For 8 sulfur vacancies in crystals that contain sulfur, the maximum shift of a host atom, maximum gap near the Fermi level and outward shift of the neighbours come from calculations with PBE in CP2K 2026.2. The table collects them.

| crystal | crystal structure | defect | max. shift of a host atom (Å) | max. gap near the Fermi level (eV) | mean outward shift of neighbours (Å) |
|---|---|---|---|---|---|
| KS | P-62m | S vacancy (site 1 of 2), cell of 35 atoms | 0.9 | 1.425 | −0.90 |
| ZnHgS2 | Cm | S vacancy (next to 3 Hg and 1 Zn), +0.5% biaxial strain in the (10-10) plane, cell of 31 atoms | 0.7 | 1.420 | −0.32 |
| KInP2S7 | C2 | S vacancy (site 2 of 4), cell of 32 atoms | 0.9 | 1.714 | −0.30 |
| PtS | P4_2/mmc | S vacancy, −0.75% biaxial strain in the (001) plane, cell of 31 atoms | 0.1 | 0.299 | −0.12 |
| LiYS2 | R-3m | S vacancy, cell of 27 atoms | 0.1 | 1.935 | 0.04 |
| SrCaTeS | R3m | S vacancy, cell of 27 atoms | 0.1 | 0.865 | 0.04 |
| Hf2Sn2SeS7 | Cm | S vacancy (site 3 of 5), cell of 23 atoms | 0.5 | 0.394 | 0.23 |
| Zr2HfS6 | – | S vacancy (next to 1 Hf and 2 Zr), sheet, cell of 26 atoms | 0.3 | 1.449 | 0.33 |

In this table, the maximum gap near the Fermi level and the maximum shift of a host atom show no clear relation.